## Crystals of three elements compared by elastic constant C33, elastic constant C11 and maximum zone-centre phonon frequency without LO shift

We take 12 crystals of three elements and compare their elastic constant C33, elastic constant C11 and maximum zone-centre phonon frequency without LO shift, calculated with PET-OMAD-S using UPET 0.3.1.

\begin{tabular}{lrrrr}
\hline
crystal & structure & C33 (GPa) & C11 (GPa) & max. phonon at Γ, no LO shift (cm⁻¹) \\
\hline
CrW2O9 & P-3m1 & 316 & 352.1 & 1009.4 \\
VMoC & I-4m2 & 159 & 492.6 & 781.3 \\
HfTaC2 & P-6m2 & 412 & 482.5 & 709.9 \\
Al2BP3 & P3m1 & 224 & 159.5 & 698.6 \\
ZrNbC & R3m & 243 & 261.1 & 607.0 \\
Al2CS & R-3m & 363 & 360.1 & 547.5 \\
Hf3Bi2S3 & P-62m & 93 & 166.4 & 374.5 \\
Li2GaPb & P4/mmm & 55 & 62.9 & 345.8 \\
SrNiCl6 & R-3m & 84 & 17.5 & 338.0 \\
Zn4Te3Se & P-4m2 & 70 & 88.9 & 208.4 \\
Pd2SnBi & P-6m2 & 148 & 121.0 & 199.2 \\
Ba2PI & R-3m & 34 & 45.8 & 199.2 \\
\hline
\end{tabular}

HfTaC2 and Al2BP3 have nearly the same maximum zone-centre phonon frequency without LO shift, 709.9 cm⁻¹ and 698.6 cm⁻¹, but clearly different elastic constants C11, 482.5 GPa and 159.5 GPa. On the whole, the crystals with a higher maximum zone-centre phonon frequency without LO shift are also the ones with a higher elastic constant C11.

Take SrNiCl6 and Pd2SnBi: the maximum zone-centre phonon frequency without LO shift is higher for SrNiCl6 (338.0 cm⁻¹ against 199.2 cm⁻¹), but the elastic constant C11 is lower (17.5 GPa against 121.0 GPa). Split the table: the 4 crystals that contain carbon average 661.4 cm⁻¹ in maximum zone-centre phonon frequency without LO shift, the remaining ones 421.6 cm⁻¹.